Maximum gap near the Fermi level and defect formation energy of point defects in crystals that contain gallium

This table covers 10 point defects in crystals that contain gallium. It shows the maximum gap near the Fermi level and defect formation energy of each. The values were computed with PBEsol, using VASP.

```
crystal,crystal structure,defect,max. gap near the Fermi level (eV),defect formation energy (eV)
AlGa5As6,Cm,"Al-on-Ga antisite (site 3 of 5), cell of 24 atoms",0.6,-0.2
Ga2CdGeN4,I-4,"Ga-on-Ge antisite, cell of 32 atoms",0.9,1.0
AlGa5Se3S3,–,"Se-on-Ga antisite (next to 1 Al, 2 S and 1 Se), sheet, cell of 36 atoms",1.5,2.0
GaInP2,P3m1,"In vacancy, cell of 35 atoms",0.6,3.6
Ga3AlAs4,Cm,"Al vacancy, +1% biaxial strain in the (001) plane, cell of 31 atoms",0.4,3.7
MnGa2S4,I-4,"Ga vacancy (site 2 of 2), cell of 34 atoms",0.2,3.8
Ga2CdO4,spinel,"O vacancy, cell of 27 atoms",0.7,3.9
GaAl3N4,P-42m,"N interstitial, −3% biaxial strain in the (001) plane, cell of 33 atoms",1.2,5.2
Ga2InN3,I-4m2,"In vacancy, cell of 29 atoms",0.4,5.8
ScGa2InO6,R3,"Ga vacancy (site 1 of 2), cell of 39 atoms",2.8,8.9
```

Of all crystals here, the Ga vacancy in ScGa2InO6 has the highest defect formation energy. Its value is 8.9 eV. The lowest defect formation energy is that of the Al-on-Ga antisite in AlGa5As6, at -0.2 eV. Knowing the maximum gap near the Fermi level does not help to predict the defect formation energy for these crystals. Among the crystals here, 3 contain indium. For these, the defect formation energy averages 6.1 eV. For all others it averages 2.8 eV.

Each defect is neutral. Its energy assumes that atoms come from or go to the pure elements.